Overview of defect formation energy, outward shift of the neighbours and maximum shift of a host atom in scandium vacancies in crystals that contain oxygen

The table lists the defect formation energy, outward shift of the neighbours and maximum shift of a host atom of 9 scandium vacancies in crystals that contain oxygen, calculated with MACE-MPA-0 in MACE.

```
crystal    crystal structure                                      defect  defect formation energy (eV)  mean outward shift of neighbours (Å)  max. shift of a host atom (Å)
Sc2SnPbO6                 R3  Sc vacancy (site 2 of 2), cell of 29 atoms                           9.3                                  0.24                           0.68
Sc2SO2              P6_3/mmc                Sc vacancy, cell of 29 atoms                           8.6                                  0.25                           0.28
Sc2GaInO6                 R3  Sc vacancy (site 2 of 2), cell of 39 atoms                          12.4                                  0.21                           0.26
Y2ScAlO6                 R-3                Sc vacancy, cell of 39 atoms                          11.8                                  0.10                           0.41
ScInO3                   R32                Sc vacancy, cell of 39 atoms                          12.4                                  0.22                           0.25
ScGaIn2O6                 R3                Sc vacancy, cell of 39 atoms                          11.8                                  0.15                           0.21
Sc2O3                   Ia-3  Sc vacancy (site 1 of 2), cell of 39 atoms                          12.1                                  0.21                           0.25
ScHfTaO6              P4_2nm                Sc vacancy, cell of 35 atoms                          12.8                                  0.15                           0.17
ScNbO4                Pmc2_1                Sc vacancy, cell of 23 atoms                          12.7                                  0.09                           0.13
```

At 0.68 Å, the maximum shift of a host atom of the Sc vacancy in Sc2SnPbO6 is the largest in the set. The maximum shift of a host atom of the Sc vacancy in ScNbO4, 0.13 Å, is the smallest. Ranked by defect formation energy, the crystals largely fall in the reverse order in maximum shift of a host atom, but the match is not exact. The Sc vacancy in Sc2GaInO6 is an exception to this: its defect formation energy is higher than that of the Sc vacancy in ScGaIn2O6 (12.4 eV against 11.8 eV), yet its maximum shift of a host atom is larger (0.26 Å against 0.21 Å).

Defect energies are given for neutral defects, with atoms exchanged with the pure elements.